For 10 crystals that contain indium, the longitudinal speed of sound, minimum optical phonon frequency and elastic constant C12 given below were computed with the unnamed code at the r2SCAN level.

| crystal | structure | longitudinal speed of sound (km/s) | min. optical phonon at Γ (cm⁻¹) | C12 (GPa) |
|---|---|---|---|---|
| ScInN2 | P4/mmm | 7.531 | 159 | 76 |
| In2MoO6 | P4_2/mnm | 6.763 | 63 | 172 |
| LuGa2InO6 | P-3m1 | 6.404 | 80 | 145 |
| Sc3In2N5 | I4/mmm | 7.896 | 100 | 77 |
| MgGaInTe4 | I-4 | 3.111 | 55 | 21 |
| InCuO2 | P6_3/mmc | 5.501 | 37 | 81 |
| Mg3InC | Pm-3m | 5.786 | 135 | 40 |
| InAuTe2 | I-42d | 3.160 | 16 | 42 |
| LaIn3 | Cu3Au type | 3.595 | 68 | 36 |
| InAlSb2 | P3m1 | 4.129 | 40 | 34 |

The highest minimum optical phonon frequency in the table, 159 cm⁻¹, belongs to ScInN2, and the lowest, 16 cm⁻¹, to InAuTe2. With some exceptions, the crystals with a higher minimum optical phonon frequency also show a higher longitudinal speed of sound. One departure from the trend concerns MgGaInTe4 and InCuO2: the minimum optical phonon frequency of MgGaInTe4 is higher (55 cm⁻¹ versus 37 cm⁻¹), yet its longitudinal speed of sound (3.111 km/s) is lower than that of InCuO2 (5.501 km/s). Similarly, Mg3InC and In2MoO6 depart from the trend: although the minimum optical phonon frequency of Mg3InC is higher (135 cm⁻¹ compared with 63 cm⁻¹), its longitudinal speed of sound is lower (5.786 km/s versus 6.763 km/s).